# Calculated band gaps of crystals that contain oxygen

Calculations with revPBE in SIESTA 5.4.2 provide the band gaps of the 11 crystals that contain oxygen gathered in the table below. All structures had first been relaxed with PBE, and the present calculations were carried out on these relaxed structures. The mean atomic mass is listed alongside the calculated values, although it follows simply from the composition given by the formula.

| crystal | structure | mean atomic mass (u) | band gap (eV) |
|---|---|---|---|
| SiGeN2O | P2_1 | 28.95 | 3.8 |
| Sc2Zn2O5 | P6_3/mmc | 33.41 | 2.7 |
| Hf3TiO8 | P-4m2 | 59.28 | 2.3 |
| Ba2TiSnO6 | P4/mmm | 53.72 | 2.0 |
| HfGeO4 | Cmmm | 52.52 | 1.4 |
| TiGeO4 | Cmmm | 30.75 | 1.2 |
| MoO2 | rutile | 42.65 | 0.0 |
| InAgO2 | R3m | 63.67 | 0.0 |
| TiRuO4 | Cmmm | 35.49 | 0.0 |
| Sr3NbRu2O9 | Cmmm | 46.79 | 0.0 |
| Ga2CuO4 | spinel | 38.14 | 0.0 |

The mean atomic mass and the band gap of these crystals do not appear to be related in any clear way.